Using PBEsol as implemented in the unnamed code, the bulk modulus and isotopically pure lattice thermal conductivity at 300 K of 10 crystals of three elements were calculated. The results are shown below. Unlike the other columns, the mean atomic mass comes from the formula alone and not from the calculations.

| crystal | mean atomic mass (u) | bulk modulus (GPa) | lattice thermal conductivity at 300 K, single isotopes (W/(m K)) |
|---|---|---|---|
| GaAgSe2 (I-42d) | 84 | 61 | 1.28 |
| MgHg2S3 (Imm2) | 87 | 59 | 1.61 |
| CdSiAs2 (I-42d) | 73 | 67 | 6.96 |
| PtSnSe4 (Imma) | 105 | 36 | 8.10 |
| In5Sb3As2 (Imm2) | 109 | 47 | 8.93 |
| Zn2CdO3 (P3m1) | 49 | 125 | 9.69 |
| Cu2GeTe3 (Imm2) | 97 | 58 | 9.71 |
| MgHfO3 (R3c) | 50 | 166 | 11.16 |
| Ga7InSb8 (F-43m) | 99 | 50 | 16.99 |
| Ga5SbAs4 (Imm2) | 77 | 64 | 19.72 |

The isotopically pure lattice thermal conductivity at 300 K ranges from 1.28 W/(m K) for GaAgSe2 to 19.72 W/(m K) for Ga5SbAs4. The isotopically pure lattice thermal conductivity at 300 K does not follow the bulk modulus in any clear way here. For the 3 crystals in the table that contain antimony, the mean isotopically pure lattice thermal conductivity at 300 K comes to 15.21 W/(m K). The remaining crystals have a mean of 6.93 W/(m K). MgHg2S3 and Cu2GeTe3 have nearly the same bulk modulus, 59 GPa and 58 GPa, but clearly different isotopically pure lattice thermal conductivities at 300 K, 1.61 W/(m K) and 9.71 W/(m K).